Crystals of space group P4mm compared by Young's modulus, maximum zone-centre phonon frequency without LO shift and volume per atom

The table below gives the calculated Young's modulus, maximum zone-centre phonon frequency without LO shift and volume per atom of 12 crystals of space group P4mm, obtained with PET-MAD-S 1.6 in UPET 0.3.1. The mean atomic mass column is derived from the formula and is not a result of the runs.

| crystal | Young's modulus (GPa) | max. phonon at Γ, no LO shift (cm⁻¹) | mean atomic mass (u) | volume per atom (Å³) |
|---|---|---|---|---|
| Sn3Sb5 | 45.5 | 154.7 | 120.62 | 30.6 |
| Cu3Ag3Au2 | 102.4 | 195.4 | 113.52 | 15.3 |
| NbCuPtRu | 127.3 | 230.1 | 113.15 | 14.7 |
| TiWGe2 | 222.3 | 346.1 | 94.24 | 15.5 |
| W2Si3Ge | 387.2 | 441.8 | 87.43 | 13.8 |
| Cu4SbAs | 55.2 | 209.1 | 75.14 | 15.1 |
| Li2PbSbP | 21.6 | 404.1 | 74.76 | 23.4 |
| Zr2Ge2PBr | 157.8 | 269.6 | 73.10 | 19.0 |
| Rb2Na2PBr | 23.4 | 250.8 | 54.63 | 32.8 |
| Na2Mg2SbP | 34.5 | 320.3 | 41.22 | 24.2 |
| MoTeO6 | 280.2 | 972.1 | 39.94 | 13.7 |
| Na2Mg2CS | 67.8 | 522.9 | 23.11 | 18.2 |

The Young's modulus ranges from 21.6 GPa for Li2PbSbP to 387.2 GPa for W2Si3Ge. In most cases a crystal with a higher Young's modulus has a smaller volume per atom. Compare Zr2Ge2PBr and Cu4SbAs: 157.8 GPa against 55.2 GPa for the Young's modulus, but 19.0 Å³ against 15.1 Å³ for the volume per atom, so the volume per atom of Zr2Ge2PBr is larger despite its higher Young's modulus. Splitting the table, the 3 crystals that contain germanium give a mean Young's modulus of 255.8 GPa, the remainder 84.2 GPa. Bear in mind that some of these crystals exist only on paper, and calculations of this kind do not tell us which can be made.